**Volume per atom and density across crystals that contain tellurium, as calculated**

Using PET-MAD-S 1.6+D3(BJ) as implemented in UPET, we computed the volume per atom and density of 12 crystals that contain tellurium, and the table shows them side by side. Unlike the other columns, the mean atomic mass comes straight from the formula rather than from the calculations.

| crystal | structure | mean atomic mass (u) | volume per atom (Å³) | density (g/cm³) |
|---|---|---|---|---|
| MgTe | R-3m | 75.95 | 32.32 | 3.9 |
| Mg2Zn2CdTe5 | Imm2 | 92.98 | 31.19 | 4.9 |
| Ga4TeSe2S | R3m | 74.56 | 24.91 | 5.0 |
| Y4As2Te3 | P-6m2 | 98.70 | 31.84 | 5.1 |
| Zn2TeS | P-4m2 | 72.60 | 23.41 | 5.1 |
| Ga2In2TeSe3 | P3m1 | 91.70 | 28.35 | 5.4 |
| Zn2Cd2TeSe2S | P3m1 | 84.15 | 25.85 | 5.4 |
| TiTeO4 | Cmmm | 39.91 | 12.05 | 5.5 |
| Mo2TeS3 | Imm2 | 69.28 | 19.95 | 5.8 |
| SbAsTe2Se | R3m | 106.17 | 28.69 | 6.1 |
| Bi2Sb4Te3Se6 | C2/m | 117.44 | 29.40 | 6.6 |
| Bi2Sb2Te3Se3 | Cm | 128.12 | 30.78 | 6.9 |

Of all the crystals listed, MgTe has the largest volume per atom (32.32 Å³) and TiTeO4 the smallest volume per atom (12.05 Å³). In most rows, mean atomic mass and volume per atom move together: a higher mean atomic mass usually comes with a larger volume per atom. One pair that goes against it is SbAsTe2Se and MgTe. Although SbAsTe2Se has the higher mean atomic mass, 106.17 u compared with 75.95 u, its volume per atom of 28.69 Å³ is smaller than the 32.32 Å³ of MgTe.